**Crystals of space group Pmm2 and their minimum direct gaps**

The table holds calculated minimum direct gaps. It covers 11 crystals of space group Pmm2. The calculations used SCAN in VASP 6.6.1. Before these calculations, the structures were relaxed with PBE. The mean atomic mass is not a calculated result. It follows from the formula.

\begin{tabular}{lrr}
\hline
crystal & mean atomic mass (u) & minimum direct gap (eV) \\
\hline
KZr2BiO6 & 53 & 3.6 \\
Ba2HfTiO6 & 60 & 3.1 \\
HfSnPb2O6 & 81 & 2.7 \\
ZrSnPb2O6 & 72 & 2.7 \\
TiSnPb2O6 & 68 & 2.3 \\
Sc2GaInN4 & 41 & 2.1 \\
ScAl2InN4 & 34 & 1.6 \\
Pb4Te2SeS & 149 & 0.6 \\
Y2ScAsN4 & 44 & 0.5 \\
BaTiTe2H2 & 74 & 0.4 \\
AlGaIn2As4 & 78 & 0.3 \\
\hline
\end{tabular}

No consistent relation between the minimum direct gap and the mean atomic mass appears in this set. KZr2BiO6 has the largest minimum direct gap in the table, 3.6 eV. AlGaIn2As4 has the smallest minimum direct gap, 0.3 eV. The mean minimum direct gap is 2.9 eV for the 5 crystals that contain oxygen, and 0.9 eV for the rest.